Calculated values of the mean nearest-neighbour distance and surface energy follow for 17 films that contain hafnium. The method is PET-MAD-S 1.6, and the program is UPET.

| crystal | crystal structure | film | mean nearest-neighbour distance (Å) | surface energy (J/m²) |
|---|---|---|---|---|
| Hf2TiNbC4(010) | C2/m | 7.9 Å | 2.16 | 3.80 |
| Hf5TiC6(100) | C2/m | 14.5 Å | 2.23 | 3.76 |
| HfTaSi(010) | Pnma | 3.6 Å | 2.60 | 2.66 |
| HfRu(110) | CsCl type | 9.1 Å | 2.72 | 2.61 |
| ZrHfCu(100) | I4mm | 6.3 Å | 2.74 | 2.12 |
| HfTi3(100) | Imm2 | 9.0 Å | 2.81 | 2.06 |
| HfVGe(001) | I4/mmm | 14.4 Å | 2.64 | 1.92 |
| Hf2TiC3(110) | I4/mmm | 6.8 Å | 2.19 | 1.86 |
| HfSi2(001) | Cmcm | 9.1 Å | 2.52 | 1.78 |
| HfTiCN(110) | P4/mmm | 4.5 Å | 2.12 | 1.73 |
| Hf3Sb(0001) | P6_3/mmc | 7.7 Å | 3.06 | 1.57 |
| HfSn(11-20) | R-3m | 6.4 Å | 2.96 | 1.32 |
| HfTiO4(001) | P2/c | 7.7 Å | 1.94 | 1.32 |
| HfSnS4(110) | Imma | 10.3 Å | 2.49 | 0.52 |
| HfTiSe4(110) | I4_1/amd | 9.3 Å | 2.45 | 0.30 |
| Cs2HfS3(010) | P2_1/m | 7.7 Å | 2.71 | 0.18 |
| Cs2HfCl6(111) | Fm-3m | 17.9 Å | 2.72 | 0.07 |

Highest value of surface energy: Hf2TiNbC4(010), 3.80 J/m². Lowest value: Cs2HfCl6(111), 0.07 J/m². The mean nearest-neighbour distance does not follow the surface energy in any evident way in this table. Of the crystals in the table, 4 contain carbon. Their mean surface energy is 2.79 J/m², against 1.42 J/m² for the remaining ones.